## Point defects in crystals that contain boron, computed maximum atomic spin moment, maximum gap near the Fermi level and defect formation energy

The table holds calculated maximum atomic spin moment, maximum gap near the Fermi level and defect formation energy of 6 point defects in crystals that contain boron. Method: PBE. Program: SIESTA.

```
crystal  crystal structure                                                                defect  max. spin moment of an atom (μB)  max. gap near the Fermi level (eV)  defect formation energy (eV)
In5BN6                  Cm                                      N interstitial, cell of 37 atoms                             0.451                               0.205                          1.88
AlB4P5                  Cm                             P vacancy (site 4 of 5), cell of 29 atoms                             0.352                               0.239                          5.29
BP                   I-4m2  P vacancy, +1.6% biaxial strain in the (001) plane, cell of 31 atoms                             0.179                               0.633                          5.95
FeBO3                 R-3c                                           B vacancy, cell of 39 atoms                             3.893                               0.302                          6.81
AlBN2                   Cm                             B vacancy (site 1 of 2), cell of 31 atoms                             0.757                               1.395                          7.77
GaBO3                 R-3c                                           B vacancy, cell of 39 atoms                             0.846                               2.678                         10.10
```

The maximum gap near the Fermi level is largest for the B vacancy in GaBO3 (2.678 eV) and smallest for the N interstitial in In5BN6 (0.205 eV). Crystals with a larger maximum gap near the Fermi level mostly have a higher defect formation energy as well. The P vacancy in BP and the B vacancy in FeBO3 break the trend. The maximum gap near the Fermi level is larger for the P vacancy in BP (0.633 eV) than for the B vacancy in FeBO3 (0.302 eV). The defect formation energy is lower for the P vacancy in BP (5.95 eV) than for the B vacancy in FeBO3 (6.81 eV).